Point defects in crystals that contain niobium: change in volume per atom and distance to the site's neighbours

The table lists the change in volume per atom and distance to the site's neighbours of 17 point defects in crystals that contain niobium. All values were calculated with MACE-MPA-0 in MACE 0.3.16.

| crystal | crystal structure | defect | change in volume (%) | mean distance to neighbours (Å) |
|---|---|---|---|---|
| Zr3Nb2Ga3 | P6_3/mcm | Sn-doped, cell of 32 atoms | 1.43 | 2.9763 |
| Nb2CrCo3 | P6_3/mmc | 25% Zn | 0.98 | 2.4367 |
| Nb2PN | P6_3/mmc | 12.5% Se | 0.80 | 2.6079 |
| NbSi5C6 | P3m1 | B-doped, cell of 48 atoms | 0.65 | 1.9285 |
| TaNb5N6 | Pmm2 | 10% Hf | 0.65 | 2.2364 |
| TaNbCN | P3m1 | 25% O, −0.5% biaxial strain in the (0001) plane | 0.65 | 2.2978 |
| Hf2Nb2CN3 | Pm | 16.7% O, −0.75% biaxial strain in the (001) plane | 0.60 | 2.3205 |
| TaNb2AsP2 | Cm | Si-doped, cell of 36 atoms | 0.49 | 2.5821 |
| TiNbSi4 | F222 | 4.17% Zn | 0.37 | 2.8577 |
| HfTaNb2N4 | P3m1 | O-doped, cell of 32 atoms | 0.15 | 2.2725 |
| NbS | WC type | 12.5% Ta | 0.07 | 2.5096 |
| TiNbC | P3m1 | Ta-doped, cell of 27 atoms | −0.12 | 2.1722 |
| TaNbAl6 | C2/m | 5.56% Ge | −0.21 | 2.7986 |
| Nb3Te | Pm-3n | Se-doped, cell of 32 atoms | −0.81 | 2.9497 |
| Nb3Pt | Pm-3n | 25% Fe | −0.84 | 2.8691 |
| KNbO3 | R3m | 14.3% Sr | −0.88 | 2.8391 |
| TaNbC2 | P4/mmm | 25% Ti | −1.20 | 2.2244 |

The largest distance to the site's neighbours in the table belonged to Sn-doped Zr3Nb2Ga3 (2.9763 Å), the smallest to B-doped NbSi5C6 (1.9285 Å). Knowing the distance to the site's neighbours of a crystal here gave no clear indication of its change in volume per atom.

Averaged over the 5 crystals that contain carbon, the distance to the site's neighbours was 2.1887 Å. For the remaining crystals the mean was 2.6613 Å. Sn-doped Zr3Nb2Ga3 and Se-doped Nb3Te showed that a similar distance to the site's neighbours (2.9763 Å against 2.9497 Å) need not mean a similar change in volume per atom: they had 1.43 % and −0.81 %.